For 10 crystals that contain iron, the net spin moments per atom were calculated with r2SCAN, using VASP. The table collects the results. The structures used here come from an earlier relaxation with PBE+U. The mean atomic mass in the table follows from the formula alone and needs no calculation.

```
crystal,structure,net moment per atom (μB),mean atomic mass (u)
Tl2FeF4,P4_122,0.00,77.23
Na2Fe2B2O7,P-31c,0.00,22.41
Cs2In2Fe2O7,P-31m,0.00,55.32
LiFe2PbF9,C2/c,0.00,38.22
Na2GaFeF7,Imma,0.00,27.68
Li5CrFe4O10,R-3m,0.15,23.50
Li6Fe5CoO12,C2/m,0.21,23.82
FeCo3Ag4O8,R-3m,0.31,49.51
FeAg2F4,P4_122,0.59,49.65
CrFe5O8,P2/m,0.71,32.80
```

For these crystals, the net spin moment per atom and the mean atomic mass appear unrelated.